Worked example: formation energy and band gap of crystals of space group Cm that contain arsenic

This table gives calculated values of formation energy and band gap for 9 crystals of space group Cm that contain arsenic. The calculations were done with PBEsol in Quantum ESPRESSO. Unlike the other columns, the mean atomic mass is simply worked out from the formula of each crystal.

\begin{tabular}{lrrr}
\hline
crystal & formation energy (eV/atom) & mean atomic mass (u) & band gap (eV) \\
\hline
Al2InAs2P & -0.38 & 58 & 1.20 \\
In5Sb2As3 & -0.13 & 104 & 0.00 \\
Ga2InAsP2 & -0.31 & 65 & 0.80 \\
AlGaIn4As3P3 & -0.25 & 73 & 0.29 \\
Sb4AsPS4 & -0.18 & 72 & 0.00 \\
Ga3In3Sb2As4 & -0.17 & 91 & 0.00 \\
AlIn4Sb3As2 & -0.13 & 100 & 0.00 \\
Al3Ga2InAs5P & -0.36 & 62 & 0.96 \\
Ga4AsN3 & -0.24 & 49 & 0.00 \\
\hline
\end{tabular}

If we pick out the 4 crystals that contain antimony, their average formation energy is −0.15 eV/atom. For the others, it is −0.31 eV/atom. Broadly speaking, where the formation energy is higher, the band gap is smaller.

Calculations of this kind do not tell us whether all of these crystals can actually be made, and some exist only on paper.